The table below lists the Poisson's ratio, elastic constant C12, density and elastic constant C33 of 9 crystals that contain tungsten, as calculated with SevenNet-l3i5 in SevenNet.

```
crystal   structure  Poisson's ratio  C12 (GPa)  density (g/cm³)  C33 (GPa)
TaWC            R3m             0.38        169             15.4        309
Nb2W3          R-3m             0.39        208             14.6        326
CrW3MoN5       P3m1             0.40        314             12.7        662
TaCo6W        P-6m2             0.38        250             12.6        453
VWC            P3m1             0.35        173             11.4        405
TiWN            R3m             0.39        195             11.4        365
NbCrWN3         R32             0.35        223             10.3        546
SrCaW2O8        I-4             0.32         54              6.0         95
W2MoO9        P-3m1             0.28        107              5.9        290
```

With 15.4 g/cm³, TaWC shows the highest density of the set, while W2MoO9, with 5.9 g/cm³, shows the lowest. For most pairs of crystals in the table, the one with the higher density also has the higher Poisson's ratio. The tendency does not hold for TaWC and CrW3MoN5. With a density of 15.4 g/cm³, TaWC exceeds CrW3MoN5 (12.7 g/cm³) in this respect, but its Poisson's ratio of 0.38 is lower than that of CrW3MoN5, which is 0.40.